### Band gap and effective electron mass of crystals of space group P4/mmm that contain oxygen: calculated values

The values in the table are the band gap and effective electron mass of 8 crystals of space group P4/mmm that contain oxygen, each calculated with optB88-vdW in SIESTA. The structures used here had first been relaxed with PBEsol.

| crystal | band gap (eV) | electron mass (mₑ) |
|---|---|---|
| Ba2MgHgO4 | 0.9 | 0.7 |
| La2ZnSiO6 | 1.0 | 0.6 |
| BaSrHfTiO6 | 2.4 | 0.6 |
| BaSr2Zr3O9 | 3.2 | 0.5 |
| BaSr2Hf3O9 | 3.7 | 0.5 |
| ScPb2SbO6 | 2.2 | 0.3 |
| NaLaSn2O6 | 1.5 | 0.2 |
| BaSr2Sn3O9 | 0.9 | 0.2 |

There was no obvious pattern connecting the band gap to the effective electron mass in this set.